# Crystals that contain sulfur: calculated band gap and maximum zone-centre phonon frequency without LO shift

This table gathers calculated values of the band gap and maximum zone-centre phonon frequency without LO shift for 19 crystals that contain sulfur. All of them come from PBEsol calculations run in VASP 6.6.1.

```
crystal	structure	band gap (eV)	max. phonon at Γ, no LO shift (cm⁻¹)
Bi3Se2S	P-3m1	0.00	194.07
Zn3Be2Se4S	I-4m2	1.89	540.88
MgHg2SeS2	P3m1	0.00	310.39
VCu3S4	P-43m	1.05	450.95
LaCuS2	R-3m	2.13	422.53
HgS	zinc blende	0.00	170.82
AlInS3	P6_3/mmc	1.12	449.84
Pb2SeS	P-4m2	0.28	196.67
Zn2Sn2SeS3	P3m1	0.57	323.45
YS	rock salt	0.00	299.72
RbLiS	P4/nmm	2.86	391.76
Zn4CdS5	R3m	1.53	344.43
Mg3CdSe3S	R3m	2.01	315.08
RbNbS3	Amm2	0.00	408.61
LiHS	Pmc2_1	3.31	2570.33
Hg2TeS	I-42d	0.00	252.36
KHgS	C2/m	0.98	217.95
CsNa2CuS2	P4mm	0.46	380.68
BeCd3S4	I-42m	1.64	506.76
```

- Across the table, crystals with a larger band gap mostly have a higher maximum zone-centre phonon frequency without LO shift as well, although the link is not strict.
- The tendency does not hold for KHgS and RbNbS3. Here the crystal with the larger band gap is KHgS (0.98 eV against 0.00 eV), but the maximum zone-centre phonon frequency without LO shift of KHgS (217.95 cm⁻¹) is lower than that of RbNbS3 (408.61 cm⁻¹).
- The tendency is broken by Mg3CdSe3S and VCu3S4 as well, since Mg3CdSe3S has the larger band gap (2.01 eV against 1.05 eV) while its maximum zone-centre phonon frequency without LO shift, 315.08 cm⁻¹, is lower than the 450.95 cm⁻¹ of VCu3S4.
- The 4 crystals that contain mercury have a mean band gap of 0.24 eV, while the remaining crystals average 1.26 eV.